# Computed minimum direct gaps for crystals that contain sulfur

We calculated the minimum direct gaps of 6 crystals that contain sulfur with r2SCAN in Quantum ESPRESSO. The table collects the results. All crystal structures were relaxed beforehand with LDA. Unlike the other columns, the mean atomic mass follows directly from the formula.

| crystal | structure | mean atomic mass (u) | minimum direct gap (eV) |
|---|---|---|---|
| ZnS | zinc blende | 48.72 | 2.868 |
| LiBS2 | P3m1 | 20.47 | 1.552 |
| Zn5Hg3S8 | Pm | 74.07 | 1.166 |
| FeS2 | Pnnm | 39.99 | 1.593 |
| Ag3AuS2 | R32 | 97.45 | 1.811 |
| MgS | zinc blende | 28.18 | 4.238 |

In this set, the mean atomic mass does not follow the minimum direct gap in any clear way. Of all entries, MgS has the largest minimum direct gap and Zn5Hg3S8 the smallest minimum direct gap, with 4.238 eV and 1.166 eV.